**Volume per atom and density for a set of crystals that contain platinum**

I calculated the volume per atom and density of 8 crystals that contain platinum with PBE in VASP 6.6.1, and the results are in the table below. I added the mean atomic mass for comparison. It comes from the formula, not from the calculations.

| crystal | structure | volume per atom (Å³) | mean atomic mass (u) | density (g/cm³) |
|---|---|---|---|---|
| CsYPt2Se4 | P4/mmm | 28.25 | 116.0 | 6.82 |
| FePt | Amm2 | 13.96 | 125.5 | 14.92 |
| PtSiGe3 | P3_121 | 18.77 | 88.2 | 7.80 |
| FePt | WC type | 14.07 | 125.5 | 14.81 |
| PtRu2 | I4/mmm | 14.39 | 132.4 | 15.28 |
| SrPt4Ge12 | Im-3 | 19.82 | 102.3 | 8.57 |
| Ga2PtCl4 | P4/mmm | 27.95 | 68.0 | 4.04 |
| Ti2PtTe3 | P6/mmm | 27.11 | 112.3 | 6.88 |

Of all the crystals here, CsYPt2Se4 has the largest volume per atom (28.25 Å³), while FePt (Amm2) has the smallest (13.96 Å³). Crystals with a larger volume per atom mostly have a lower density. Compare CsYPt2Se4 and Ga2PtCl4: the volume per atom is larger for CsYPt2Se4 (28.25 Å³, against 27.95 Å³), but the density is higher (6.82 g/cm³, against 4.04 g/cm³). The mean atomic mass explains why CsYPt2Se4 comes out denser than Ga2PtCl4 despite its larger volume per atom. Its atoms weigh 116.0 u on average, while those of Ga2PtCl4 weigh 68.0 u. With PBE, the volumes tend to come out a little larger than measured ones, which makes the densities slightly too low.